Calculations with LDA in GPAW were made for 15 sheets that contain bismuth, and the band gap, ionisation energy and electron affinity obtained from them are listed below. The atomic positions and cells had been relaxed with PBE+D3(BJ) before the present calculations were made.

```
crystal                          form  band gap (eV)  ionisation energy (eV)  electron affinity (eV)
Bi2S3                    single layer            1.0                   6.582                    5.60
Bi4Se5S                  single layer            0.8                   6.123                    5.34
BiSbSe3       turned 180°, Se over Se            0.4                   5.730                    5.32
BiSbTeSe2     turned 180°, Se over Te            0.5                   5.564                    5.03
BiClO                        2 layers            2.5                   7.467                    5.01
BiSb3Te4Se2                  2 layers            0.4                   5.084                    4.73
Bi4Te4SeS                    2 layers            0.5                   5.165                    4.63
BiSbTe3       turned 180°, Te over Te            0.6                   5.186                    4.62
Bi2Sb4Te6Se3                 2 layers            0.4                   4.949                    4.50
MnBi2Te4         parallel, Te over Te            0.3                   4.779                    4.49
Bi2Sb2Te5Se              single layer            0.8                   5.204                    4.45
Bi2Sb4Te9                single layer            0.8                   5.047                    4.29
BiSbI6                   single layer            2.2                   6.451                    4.24
BiAsN2F2                     2 layers            2.2                   6.350                    4.18
YBiI6                        2 layers            2.9                   6.647                    3.80
```

As a tendency, the band gap increased along with the ionisation energy across the table. This did not hold for BiSbSe3 and Bi2Sb4Te9. The ionisation energy of BiSbSe3 was higher (5.730 eV against 5.047 eV), while its band gap was smaller (0.4 eV against 0.8 eV). A similar ionisation energy did not mean a similar band gap. The crystals Bi2S3 and YBiI6 had an ionisation energy of 6.582 eV and 6.647 eV, but a band gap of 1.0 eV and 2.9 eV. The band gap ranged from 0.3 eV for MnBi2Te4 to 2.9 eV for YBiI6.